**Computed band gap, static permittivity and effective hole mass: crystals that contain mercury**

Using the unnamed code with r2SCAN, we computed band gap, static permittivity and effective hole mass for 7 crystals that contain mercury. The values follow. Unlike the other columns, the mean atomic mass follows from the formula alone.

\begin{tabular}{lrrrrr}
\hline
crystal & structure & band gap (eV) & mean atomic mass (u) & static relative permittivity & hole mass (mₑ) \\
\hline
Mg2ZnHgTe3S & Cm & 1.455 & 91 & 11.18 & 0.39 \\
Mg2ZnHgTe4 & I-42m & 1.457 & 103 & 11.02 & 0.29 \\
MgCd2HgS4 & I-42m & 1.612 & 72 & 10.27 & 0.51 \\
Mg2ZnHgTeS3 & Cm & 1.751 & 67 & 10.41 & 0.45 \\
Mg2ZnHgS4 & I-42m & 2.186 & 55 & 9.26 & 0.50 \\
CaMg2Hg3O6 & C2/m & 2.559 & 66 & 8.01 & 1.29 \\
Ca2MgHg3O6 & C2/m & 2.681 & 67 & 7.66 & 1.29 \\
\hline
\end{tabular}

Of all entries, Mg2ZnHgTe3S has the highest static permittivity, at 11.18, and Ca2MgHg3O6 the lowest, at 7.66. Broadly, a crystal with a larger band gap has a lower static permittivity. An exception: Mg2ZnHgTeS3 has the larger band gap (1.751 eV against 1.612 eV for MgCd2HgS4) but a higher static permittivity (10.41 against 10.27). Crystals that contain tellurium (3 in all) average 10.87 in static permittivity, against 8.80 for the remaining ones.